### Minimum direct gaps of crystals of space group I4/mcm: calculated values

Listed below are 10 crystals of space group I4/mcm with their minimum direct gaps, calculated in FLEUR MaX-R8.1 at the WC level. All calculations start from structures relaxed earlier with PBE. The mean atomic mass is taken from the formula, not calculated.

```
crystal  minimum direct gap (eV)  mean atomic mass (u)
SrSnO3                       1.5                    51
ScAlO3                       2.8                    24
LaAlO3                       3.6                    43
SrTiO3                       1.9                    37
AlInO3                       0.7                    38
BaZrO3                       3.1                    55
SrZrO3                       3.7                    45
SrHfO3                       4.1                    63
CaZrO3                       3.7                    36
PbZrO3                       2.2                    69
```

Of all entries, SrHfO3 has the largest minimum direct gap (4.1 eV) and AlInO3 the smallest minimum direct gap (0.7 eV). In this set, the minimum direct gap does not follow the mean atomic mass in any clear way.